This table holds the calculated change in volume per atom and distance to the site's neighbours of 10 point defects in crystals that contain titanium. The calculations were done in MACE at the MACE-MPA-0 level.

| crystal | crystal structure | defect | change in volume (%) | mean distance to neighbours (Å) |
|---|---|---|---|---|
| TiNbN2 | I4_1/amd | 25% S | 19.30 | 2.4677 |
| Ti3Ir | Pm-3n | 25% Cd | 3.36 | 2.8719 |
| HfTi3N4 | R-3m | Bi-doped, cell of 32 atoms | 3.04 | 2.3724 |
| Sr2ZrTiO6 | I4/m | 16.7% F | 2.38 | 2.2221 |
| Ti4AlN3 | P6_3/mmc | 5.56% Cl | 1.89 | 2.3711 |
| Ti3Te2Se2 | Pm | 25% Br | 0.95 | 2.7865 |
| TiSiN2O | P2_1 | 25% Sc | 0.91 | 2.0519 |
| TiC | rock salt | Nb-doped, cell of 54 atoms | 0.49 | 2.1962 |
| TiSi2GeO8 | Immm | N-doped, cell of 36 atoms | 0.45 | 1.8283 |
| Ti3Cr2N5 | R-3m | 6.67% C | -0.03 | 2.0859 |

In most cases, the crystal with the larger distance to the site's neighbours also has the larger change in volume per atom. An exception: Ti3Te2Se2 with 25% Br has a distance to the site's neighbours of 2.7865 Å and Bi-doped HfTi3N4 one of 2.3724 Å, so the distance to the site's neighbours of Ti3Te2Se2 with 25% Br is larger. Even so, the change in volume per atom of Ti3Te2Se2 with 25% Br (0.95 %) is smaller than that of Bi-doped HfTi3N4 (3.04 %). Averaged over the 3 crystals that contain oxygen, the distance to the site's neighbours is 2.0341 Å. For the remaining crystals the mean is 2.4502 Å.